For 10 crystals of space group P3m1, the density, lattice parameter a and minimum direct gap were calculated with PBE+D3 using SIESTA, and the results are given below.

```
crystal    density (g/cm³)  a (Å)  minimum direct gap (eV)
NaPTeSe               3.41   4.55                     0.25
AlGa2InP4             3.80   3.95                     0.88
AlIn2P3               3.97   4.10                     1.18
Ga3AlAs4              4.69   4.05                     0.51
SnNCl                 4.96   3.45                     0.64
MgZnCdO3              5.10   3.35                     0.57
MgCd3Te4              5.30   4.60                     1.18
Ga3AlN4               5.32   3.19                     2.26
CdIBr                 5.35   4.16                     2.26
ZnCdTe2               5.61   4.48                     0.81
```

Within this set of crystals, the minimum direct gap cannot be inferred from the lattice parameter a, since no clear connection between the two is present. Among the listed crystals, the lattice parameter a of MgCd3Te4 is largest and that of Ga3AlN4 is smallest, with 4.60 Å and 3.19 Å respectively. When the table is divided into the 3 crystals that contain tellurium and the rest, mean values of the lattice parameter a of 4.54 Å and 3.75 Å are found.